Calculations with PBEsol in GPAW 26.7.0 give the maximum shift of a host atom and outward shift of the neighbours for each of the 10 point defects in crystals that contain aluminium in the table.

\begin{tabular}{lrrrr}
\hline
crystal & crystal structure & defect & max. shift of a host atom (Å) & mean outward shift of neighbours (Å) \\
\hline
Al5As4P & R3m & As-on-Al antisite (site 1 of 5), cell of 40 atoms & 0.14 & 0.124 \\
Ga3AlAs4 & Pm & Al-on-As antisite (site 6 of 8), cell of 32 atoms & 0.13 & 0.070 \\
AlGa2As2P & P3m1 & Ga-on-As antisite (next to 3 Al and 1 Ga), cell of 24 atoms & 0.07 & 0.041 \\
Al5GaAs6 & Pmm2 & Ga-on-Al antisite (site 3 of 3), cell of 24 atoms & 0.01 & 0.006 \\
AlCo & CsCl type & Co-on-Al antisite, cell of 32 atoms & 0.02 & -0.012 \\
Al4CuRu & P4/mmm & Ru-on-Al antisite, cell of 24 atoms & 0.24 & -0.021 \\
AlAs & zinc blende & Al vacancy, cell of 53 atoms & 0.15 & -0.150 \\
AlInP2 & P-4m2 & In vacancy, cell of 31 atoms & 0.33 & -0.247 \\
GaAlAs2 & Cm & As vacancy (site 2 of 6), cell of 35 atoms & 0.39 & -0.285 \\
AlGa2As3 & Imm2 & As vacancy (next to 1 Al and 3 Ga), −1\% biaxial strain in the (001) plane, cell of 29 atoms & 0.48 & -0.363 \\
\hline
\end{tabular}

The largest outward shift of the neighbours belongs to the As-on-Al antisite in Al5As4P, at 0.124 Å. The smallest outward shift of the neighbours belongs to the As vacancy in AlGa2As3, at -0.363 Å. There is a general trend in the table. When the maximum shift of a host atom is larger, the outward shift of the neighbours is in most cases smaller. Not every pair follows the tendency. The As-on-Al antisite in Al5As4P has the larger maximum shift of a host atom (0.14 Å, compared with 0.01 Å for the Ga-on-Al antisite in Al5GaAs6), yet its outward shift of the neighbours is larger (0.124 Å, compared with 0.006 Å). Likewise, the tendency does not hold for the Al-on-As antisite in Ga3AlAs4 and the Co-on-Al antisite in AlCo. The Al-on-As antisite in Ga3AlAs4 has the larger maximum shift of a host atom of the two (0.13 Å, while the Co-on-Al antisite in AlCo has 0.02 Å), and yet its outward shift of the neighbours (0.070 Å) is larger than that of the Co-on-Al antisite in AlCo (-0.012 Å).